### Computed change in volume per atom and distance to the site's neighbours in titanium-doped crystals that contain nickel

Here we consider 9 titanium-doped crystals that contain nickel and report their change in volume per atom and distance to the site's neighbours, which were calculated at the PET-OMat-S level with UPET 0.3.1.

```
crystal   crystal structure                      defect  change in volume (%)  mean distance to neighbours (Å)
HfNi2Si2             I4/mmm  Ti-doped, cell of 25 atoms                  -0.8                           2.9574
HfNi2           cubic Laves  Ti-doped, cell of 24 atoms                  -1.1                           2.8593
ZrNi5                 F-43m  Ti-doped, cell of 24 atoms                  -1.4                           2.7581
Ni3Sn2S2               R-3m  Ti-doped, cell of 28 atoms                  -2.5                           2.7003
AlNi              CsCl type  Ti-doped, cell of 32 atoms                   2.5                           2.6130
TaNi3                  Pmmn  Ti-doped, cell of 32 atoms                  -0.5                           2.5849
FeNi3            Cu3Au type  Ti-doped, cell of 32 atoms                   1.3                           2.5483
MnNi3            Cu3Au type  Ti-doped, cell of 32 atoms                   0.5                           2.5330
YNi2B2C              I4/mmm  Ti-doped, cell of 30 atoms                  -2.4                           2.3206
```

Within this table, the change in volume per atom and the distance to the site's neighbours show no clear relation to each other. Of all entries, Ti-doped AlNi shows the largest change in volume per atom and Ti-doped Ni3Sn2S2 the smallest.